### Calculated Young's modulus, elastic constant C11 and elastic constant C33 of crystals of space group R-3m

Listed below are the Young's modulus, elastic constant C11 and elastic constant C33 of 17 crystals of space group R-3m, each computed at the SevenNet-l3i5 level with SevenNet 0.13.0.

```
crystal       Young's modulus (GPa)  C11 (GPa)  C33 (GPa)
Na2HCl                        30.91       45.4       29.1
Li4In2SnPb                    24.00       42.8       46.2
AgHF2                         13.46       46.1       58.3
Ir3Sn2S2                      94.92      170.9      153.8
SrZnO2                        40.94       77.7      191.3
Co2Ni2RuSi10                  73.74      198.6      240.2
LiAlO2                       224.12      368.0      242.7
Mn2ZnNi4Si                    97.96      239.0      251.8
Mg4Zn3O7                     201.27      273.0      286.7
Mg8ZnCdO10                   211.44      269.1      291.9
GeSnN2                       158.30      317.7      302.1
Zr2NO                        214.20      340.4      308.9
Al2Co3Cu3                    111.58      299.7      316.6
Co6Cu                        187.89      290.9      330.1
AlIn4N5                      217.26      292.4      335.8
TiSnC2                       309.89      417.8      400.4
Ta4VC5                       410.41      529.2      465.3
```

With 465.3 GPa, Ta4VC5 showed the highest elastic constant C33 of all entries. At the other end, the elastic constant C33 of Na2HCl was 29.1 GPa. Crystals with a higher elastic constant C33 generally had a higher elastic constant C11, although the trend was not strict. Compared with LiAlO2, Co6Cu had a higher elastic constant C33 (330.1 GPa against 242.7 GPa) but a lower elastic constant C11 (290.9 GPa against 368.0 GPa), contrary to the trend.